## Band gap and effective hole mass for a set of crystals of space group P4mm that contain oxygen

Each row gives one of 7 crystals of space group P4mm that contain oxygen. The columns hold the band gap and effective hole mass, as calculated with LDA in GPAW 26.7.0. Structures were relaxed beforehand with PBE+D3(BJ).

| crystal | band gap (eV) | hole mass (mₑ) |
|---|---|---|
| CdSn3O4 | 0.4 | 0.9 |
| LuScI2O2 | 2.0 | 0.6 |
| KNbSb2O6 | 0.7 | 5.6 |
| LiNbSb2O6 | 0.5 | 1.0 |
| ZnSnO2 | 1.4 | 1.0 |
| MgSn3O4 | 1.0 | 1.2 |
| ZnPb3O4 | 1.5 | 2.1 |

KNbSb2O6 has the largest effective hole mass in the table, at 5.6 mₑ. LuScI2O2 has the smallest, at 0.6 mₑ. The band gap and the effective hole mass show no clear relation in this table. These results do not settle whether each crystal can be made. Some are purely theoretical.